Calculated values of change in volume per atom and distance to the site's neighbours follow for 18 point defects in crystals that contain nitrogen. Method: PBE. Program: VASP.

```
crystal    crystal structure                                                              defect  change in volume (%)  mean distance to neighbours (Å)
YSc5N6                  C2/m                                          Mn-doped, cell of 36 atoms                 -1.77                           2.1731
AlIn3N4                  R3m                                          Sc-doped, cell of 32 atoms                 -0.62                           2.0937
YSc7N8                  R-3m                                                             12.5% O                 -0.51                           2.3640
Zr2Hf2C3N               C2/m                 12.5% Nb, +0.8% biaxial strain in the (10-10) plane                 -0.43                           2.2964
Ga4InN5                  R3m                                          Si-doped, cell of 30 atoms                 -0.43                           1.8111
Sc3InN4               P4/mmm  O-doped, −2.4% biaxial strain in the (001) plane, cell of 32 atoms                 -0.14                           2.3103
Ge3N4                  Fd-3m                                          Al-doped, cell of 28 atoms                  0.15                           1.9246
ScInN2                  R-3m                                          Hf-doped, cell of 28 atoms                  0.58                           2.2319
Y2ScInN4               I-4m2                                          Hg-doped, cell of 32 atoms                  0.59                           2.4799
GaIn5N6                 P3m1                                                             5.56% O                  0.64                           2.2439
ZnSnN2                   R3m                                          Sb-doped, cell of 28 atoms                  0.76                           2.0748
Zr3Hf2N5                C2/m                                                               10% C                  0.80                           2.2720
VN                   WC type                                                             12.5% C                  0.83                           2.0683
InBPN                    R3m                                                             14.3% S                  1.05                           2.2169
Sc4InN5                 R-3m                                                              25% Zr                  1.26                           2.2713
Ga2InN3                P-3m1                                          Sn-doped, cell of 24 atoms                  1.53                           2.2654
Ge2SiN4               P2_1/m                                          Ga-doped, cell of 28 atoms                  2.43                           1.9018
ZrTi4N5                 Immm                                                              25% Bi                 14.48                           2.4009
```

The distance to the site's neighbours and the change in volume per atom show no obvious connection here.